For 19 crystals that contain oxygen, the density, band gap and volume per atom were calculated with PBE+rVV10L. The program used was VASP. The table below shows the results. The mean atomic mass in the table is not a result of the calculations. It follows directly from the chemical formula. Calculations of this kind do not show whether all of these crystals can be made. Some of them exist only on paper.

```
crystal            structure  density (g/cm³)  band gap (eV)  volume per atom (Å³)  mean atomic mass (u)
HfO2                  P2_1/c           10.081           3.99                  11.6                 70.16
SnPbO3      cubic perovskite            8.948           1.15                  13.9                 74.78
TiRuPb2O6               I4/m            8.924           0.00                  12.3                 65.93
ZrTiPb2O6             P4/mmm            8.026           1.63                  13.4                 64.95
Hf2GeSnO8               Cmm2            7.912           2.34                  11.8                 56.36
KLaHf2O6              P4/mmm            7.542           3.45                  13.9                 63.10
Ba3ZrHf2O9            P4/mmm            7.505           3.27                  14.8                 66.95
PbAs2Te2O2              R-3m            7.202           0.52                  21.2                 92.03
LiBiO3                  R-3c            7.081           0.54                  12.4                 52.78
Sr2HfRuO6               I4/m            7.032           0.00                  13.0                 55.08
La2LuAlO6                 R3            6.823           3.96                  14.0                 57.58
ZnSnO3                   R-3            6.549           1.29                  11.8                 46.42
ZnGeO3                   R-3            5.989           2.02                  10.3                 37.20
SrTiO3                  Amm2            4.996           1.91                  12.2                 36.70
SrZrBr2O2               P4mm            4.910           2.11                  20.9                 61.77
Ca2FeCuO4             P4/mmm            4.541           0.00                  12.0                 32.94
Ge2CO6                    C2            4.124           3.51                  11.3                 28.14
K3AuO                  Pm-3m            3.766           0.48                  29.1                 66.05
SiGeO4                 F-43m            2.338           3.78                  19.5                 27.45
```

Crystals with a higher density mostly have a higher mean atomic mass as well. This is a tendency, not a strict rule. LiBiO3 and K3AuO do not follow this tendency. LiBiO3 has the higher density (7.081 g/cm³ against 3.766 g/cm³), but its mean atomic mass is lower (52.78 u against 66.05 u). K3AuO is less dense than LiBiO3 even though its atoms are heavier. The reason is that its atoms take up more room: the volume per atom is 29.1 Å³ for K3AuO and 12.4 Å³ for LiBiO3. Density is the mean atomic mass divided by the volume per atom, so the larger volume outweighs the heavier atoms. For PbAs2Te2O2 and LiBiO3, the density is 7.202 g/cm³ and 7.081 g/cm³, respectively, which is nearly the same. The mean atomic mass is 92.03 u and 52.78 u, which is clearly different.